# Minimum direct gaps for a set of crystals of space group Imm2

For 7 crystals of space group Imm2 we tabulate the minimum direct gaps. These are computed results, obtained with HSE06 using VASP. The geometries used here come from an earlier relaxation with PBEsol. Bear in mind that the mean atomic mass is a property of the formula alone and not an output of the calculations.

```
crystal,minimum direct gap (eV),mean atomic mass (u)
TiSnPb2O6,4.17,67.7
Al2InSb2As,1.57,81.2
Al3AsP2,2.32,36.3
CdHg2Te3,0.42,149.4
In3AsP2,1.12,80.2
Ga3AsP2,2.39,57.7
Al2InSbAs2,1.40,73.4
```

As a general trend, a crystal with a higher mean atomic mass tends to have a smaller minimum direct gap. Compare TiSnPb2O6 with Al3AsP2. The mean atomic mass is 67.7 u for TiSnPb2O6 and 36.3 u for Al3AsP2, so TiSnPb2O6 has the higher mean atomic mass, but its minimum direct gap is larger: 4.17 eV against 2.32 eV. The largest minimum direct gap in the table belongs to TiSnPb2O6, at 4.17 eV, and the smallest to CdHg2Te3, at 0.42 eV.